### Maximum shift of a host atom and density of states near the Fermi level for a set of point defects in crystals that contain tungsten

The table below lists the maximum shift of a host atom and density of states near the Fermi level of 14 point defects in crystals that contain tungsten, calculated with rev-vdW-DF2 in VASP 6.6.1.

| crystal | crystal structure | defect | max. shift of a host atom (Å) | DOS within 0.4 eV of the Fermi level (states/eV per atom) |
|---|---|---|---|---|
| NbWSeS3 | P3m1 | W interstitial, cell of 25 atoms | 3.053 | 0.339 |
| TiWMo2Te8 | P3m1 | Te vacancy (site 8 of 8), cell of 35 atoms | 1.758 | 0.409 |
| Nb2WMoSe8 | Pmm2 | W interstitial, cell of 25 atoms | 1.012 | 0.407 |
| TaWSe2S2 | P3m1 | Ta vacancy, cell of 23 atoms | 0.491 | 0.207 |
| TaWTe4 | P-6m2 | Te vacancy (next to 3 W), cell of 23 atoms | 0.244 | 0.520 |
| WSnSe2S2 | P3m1 | S vacancy (next to 3 W), cell of 23 atoms | 0.178 | 0.360 |
| CrWTe4 | P-6m2 | W-on-Te antisite (next to 3 Cr), cell of 24 atoms | 0.144 | 0.386 |
| Nb2W2Te3Se5 | P3m1 | Se vacancy (site 5 of 5), cell of 35 atoms | 0.141 | 0.428 |
| NbW3SeS7 | P3m1 | S-on-W antisite (site 2 of 3), cell of 36 atoms | 0.114 | 0.280 |
| TaW2MoSe8 | Pmm2 | W-on-Se antisite (site 1 of 4), cell of 24 atoms | 0.104 | 0.104 |
| TaWSe4 | P-3m1 | H interstitial, cell of 37 atoms | 0.093 | 0.440 |
| NbWMo2Se8 | P-6m2 | Se vacancy (site 3 of 4), cell of 35 atoms | 0.081 | 0.299 |
| NbW2MoS8 | Pmm2 | S vacancy (site 3 of 4), cell of 23 atoms | 0.072 | 0.208 |
| TaW3Se8 | Pmm2 | Ta-on-W antisite (site 3 of 3), cell of 24 atoms | 0.028 | 0.470 |

Of all entries, the W-on-Se antisite in TaW2MoSe8 has the lowest density of states near the Fermi level at 0.104 states/eV per atom, and the Te vacancy in TaWTe4 the highest at 0.520 states/eV per atom. No clear connection between the density of states near the Fermi level and the maximum shift of a host atom can be seen among these crystals. Averaged over the 4 crystals that contain tellurium, the density of states near the Fermi level is 0.436 states/eV per atom, compared with 0.311 states/eV per atom for the rest.